This table gives the surface energy, mean nearest-neighbour distance and minimum direct gap for 7 films with (11-20) faces that contain phosphorus. The values come from calculations with r2SCAN, done in VASP 6.6.1.

| crystal | crystal structure | film | surface energy (J/m²) | mean nearest-neighbour distance (Å) | minimum direct gap (eV) |
|---|---|---|---|---|---|
| AlTlAsP(11-20) | P3m1 | 8.2 Å | 0.44 | 2.439 | 1.3 |
| Al2GaAsP2(11-20) | P3m1 | 3.9 Å | 0.73 | 2.303 | 2.5 |
| AlBPN(11-20) | P3m1 | 4.7 Å | 1.51 | 1.683 | 1.9 |
| Ga3In2As4P(11-20) | R3m | 4.1 Å | 0.52 | 2.411 | 2.1 |
| AlP(11-20) | wurtzite | 3.9 Å | 0.80 | 2.286 | 2.8 |
| In2SbP(11-20) | P3m1 | 4.4 Å | 0.37 | 2.567 | 1.9 |
| Al4PN3(11-20) | P3m1 | 6.5 Å | 1.08 | 1.879 | 1.9 |

Sorted by surface energy, the crystals stand in exactly the reverse order to that by mean nearest-neighbour distance. There is no exception. If only the 3 crystals that contain arsenic are counted, the mean surface energy is 0.56 J/m². The other crystals give a mean of 0.94 J/m². At the top of the range in surface energy stands AlBPN(11-20), with 1.51 J/m². At the bottom stands In2SbP(11-20), with 0.37 J/m².